What follows is a table of 9 crystals that contain cadmium. The volume per atom, density and band gap in it were calculated at the HSE06 level with the unnamed code.

```
crystal	volume per atom (Å³)	density (g/cm³)	band gap (eV)
Mg2CdSe3 (Cc)	27.2	4.049	2.8
Mg2ZnCdSe4 (I-42m)	26.1	4.307	2.6
TaCd2N3 (C2/m)	12.5	9.909	2.2
AlCdAsS (R3m)	23.9	4.274	2.1
Cd2SnO4 (Pbam)	12.7	7.633	2.1
Cd2SeS (I-42d)	27.2	5.130	1.7
AlCdSbTe (R3m)	32.0	5.048	1.7
Cd2Cu (antifluorite)	20.8	7.689	0.0
CdPt3 (Cu3Au type)	16.0	18.117	0.0
```

- There is a general tendency for the volume per atom to be smaller when the density is higher, but it is a tendency, not a strict rule.
- Cd2SeS and AlCdAsS go against the trend. The density is higher for Cd2SeS (5.130 g/cm³ versus 4.274 g/cm³), but the volume per atom of Cd2SeS (27.2 Å³) is larger than that of AlCdAsS (23.9 Å³).
- Why is Cd2SeS denser than AlCdAsS when its volume per atom is larger? Its atoms are heavier, 84 u on average against 62 u, and that more than makes up for the extra volume.
- The largest volume per atom in the table belongs to AlCdSbTe (32.0 Å³). The smallest belongs to TaCd2N3 (12.5 Å³).